Table: maximum gap near the Fermi level, distance to the site's neighbours and change in volume per atom of lead-doped crystals

Below: maximum gap near the Fermi level, distance to the site's neighbours and change in volume per atom for 7 lead-doped crystals, as calculated with PBEsol in VASP.

| crystal | crystal structure | defect | max. gap near the Fermi level (eV) | mean distance to neighbours (Å) | change in volume (%) |
|---|---|---|---|---|---|
| LaFeBi2O6 | R3 | Pb-doped, cell of 40 atoms | 0.275 | 2.56 | -0.513 |
| Cu2O | Pn-3m | Pb-doped, cell of 24 atoms | 0.605 | 2.38 | 5.051 |
| Al3GaAs2P2 | Pm | Pb-doped, cell of 32 atoms | 0.485 | 2.70 | 2.580 |
| YSc5N6 | Pmmm | Pb-doped, cell of 24 atoms | 0.313 | 2.33 | 1.970 |
| Cu2ZnSnSe4 | I-4 | Pb-doped, cell of 32 atoms | 0.261 | 2.71 | 0.796 |
| Y2AlGaN4 | P2/m | Pb-doped, cell of 32 atoms | 1.120 | 2.32 | 2.691 |
| NaIO2F2 | Cmcm | Pb-doped, cell of 24 atoms | 2.218 | 2.42 | 6.083 |

- The table showed a tendency for the change in volume per atom to be larger in crystals whose maximum gap near the Fermi level was larger.
- Against this tendency, the change in volume per atom of Pb-doped LaFeBi2O6 (-0.513 %) was smaller than that of Pb-doped Cu2ZnSnSe4 (0.796 %), even though Pb-doped LaFeBi2O6 had the larger maximum gap near the Fermi level (0.275 eV against 0.261 eV).
- At the top of the range for change in volume per atom stood Pb-doped NaIO2F2 with 6.083 %, and at the bottom stood Pb-doped LaFeBi2O6 with -0.513 %.